**Worked example: formation energy and effective electron mass of crystals of space group P4/mmm that contain oxygen**

Here the formation energy and effective electron mass of 18 crystals of space group P4/mmm that contain oxygen are shown. Each value was calculated in VASP, with r2SCAN as the method.

| crystal | formation energy (eV/atom) | electron mass (mₑ) |
|---|---|---|
| BaSr2Sn3O9 | −2.49 | 0.216 |
| Sr3HfSn2O9 | −2.90 | 0.296 |
| Ba3Zr2HfO9 | −3.69 | 0.522 |
| CaTiAl2O6 | −2.94 | 0.963 |
| Sr2NbAlO6 | −3.29 | 0.434 |
| NaHf2AlO6 | −2.66 | 0.319 |
| BaCaSn4Pb2O12 | −2.00 | 0.258 |
| Ba3ZrSn2O9 | −2.89 | 0.278 |
| Ba2SrHf3O9 | −3.74 | 0.485 |
| Ba3TiSn2O9 | −2.81 | 0.269 |
| Ba3HfSn2O9 | −2.95 | 0.275 |
| Ba2SrZr3O9 | −3.63 | 0.517 |
| LiHf2AlO6 | −2.61 | 0.329 |
| Ca2ZrHfO6 | −3.52 | 0.527 |
| LaYSc2O6 | −3.54 | 0.629 |
| BaCaSn2O6 | −2.43 | 0.222 |
| Sr3Zr2PbO9 | −3.01 | 0.374 |
| Ba3Hf2TiO9 | −3.64 | 0.757 |

Of all crystals in the table, CaTiAl2O6 has the largest effective electron mass, 0.963 mₑ, while BaSr2Sn3O9 has the smallest effective electron mass, 0.216 mₑ. When the crystals are compared in pairs, the one with the higher formation energy usually has the smaller effective electron mass. An exception to this tendency is formed by CaTiAl2O6 and Ba2SrHf3O9. The formation energy of CaTiAl2O6 is higher (−2.94 eV/atom against −3.74 eV/atom), yet its effective electron mass (0.963 mₑ) is larger than that of Ba2SrHf3O9 (0.485 mₑ). The series Ba3TiSn2O9 0.269 mₑ, Ba3ZrSn2O9 0.278 mₑ, Ba3HfSn2O9 0.275 mₑ shows that moving one element down its group of the periodic table does not always shift the effective electron mass the same way. Whether all of these crystals can be made is not shown by calculations of this kind, and some of them exist only on paper.